Calculations with G0W0@PBE in VASP give the minimum direct gaps for the 15 crystals of space group R3 in the table below. The crystal structures used here had been relaxed beforehand with PBEsol. The mean atomic mass is fixed by the composition, so it is given here without any calculation.

| crystal | minimum direct gap (eV) | mean atomic mass (u) |
|---|---|---|
| Al2Te3 | 1.71 | 87 |
| ScAl2InSe6 | 2.12 | 69 |
| AlGa3S6 | 2.22 | 43 |
| Ga3InO6 | 3.87 | 42 |
| ZnCdGe2O6 | 3.68 | 42 |
| Zn2GeSnO6 | 3.07 | 42 |
| Na2TaNbO6 | 3.98 | 42 |
| NaNb2AgO6 | 3.58 | 41 |
| Li2TaSbO6 | 5.33 | 41 |
| Li2TaNbO6 | 5.08 | 38 |
| CsCdN3O6 | 5.11 | 35 |
| AlGa3O6 | 5.54 | 33 |
| Li2TaPO6 | 5.91 | 32 |
| NaLiNb2O6 | 4.65 | 31 |
| LiNb2HO6 | 4.48 | 29 |

Of all the crystals in the table, Li2TaPO6 has the largest minimum direct gap, 5.91 eV, and Al2Te3 the smallest, 1.71 eV. The minimum direct gap and the mean atomic mass tend to move in opposite directions: crystals with a larger minimum direct gap usually have a lower mean atomic mass. Li2TaSbO6 and LiNb2HO6 go against this. Although Li2TaSbO6 has the larger minimum direct gap of the two (5.33 eV and 4.48 eV), its mean atomic mass of 41 u is higher than the 29 u of LiNb2HO6.